For 8 crystals of four elements, we calculate the minimum direct gaps with evGW0@r2SCAN, running the calculations in VASP, and collect the results in the table below. We take the structures as relaxed with HSE06 and do not relax them again. The mean atomic mass is simple arithmetic on the formula, not an output of the calculations.

| crystal | mean atomic mass (u) | minimum direct gap (eV) |
|---|---|---|
| GaBAsP (Pmm2) | 47 | 1.17 |
| GaBAsP (R3m) | 47 | 2.16 |
| BaSnPbO4 (Cmc2_1) | 75 | 4.40 |
| BaTi2PbO6 (Pmm2) | 54 | 4.52 |
| BaCaTi2O6 (Pmm2) | 37 | 4.60 |
| ZrHf2TiO8 (C2/m) | 52 | 4.81 |
| HfZn2SnO6 (R3) | 52 | 4.84 |
| La2ScGaO6 (C2/m) | 49 | 6.17 |

The minimum direct gap and the mean atomic mass show no clear relation in this table.